# Calculated electron affinity, band gap and ionisation energy for sheets that contain platinum

In this example, VASP and PBE were used to calculate the electron affinity, band gap and ionisation energy for 6 sheets that contain platinum, and the results are collected in the table below. One detail to keep in mind is that the crystal structures were relaxed with PBEsol before these calculations were made.

```
crystal    electron affinity (eV)  band gap (eV)  ionisation energy (eV)
PtSnSe2S2                     4.7           0.76                   5.409
PtSnSe3S                      4.6           0.81                   5.407
PtSnSe4                       4.6           0.84                   5.419
PtSnSeS3                      4.7           1.00                   5.729
ZrPtSn2S8                     5.3           1.13                   6.445
PtSnS4                        4.8           1.26                   6.054
```

As a general pattern, the ionisation energy tends to be higher where the electron affinity is larger. Some crystals may not follow it. Looking closely, PtSnSe2S2 and PtSnSe4 do not fit the pattern. The electron affinity is 4.7 eV for PtSnSe2S2 and 4.6 eV for PtSnSe4, while the ionisation energy is 5.409 eV for PtSnSe2S2 and 5.419 eV for PtSnSe4, so the ionisation energy of PtSnSe2S2 is lower.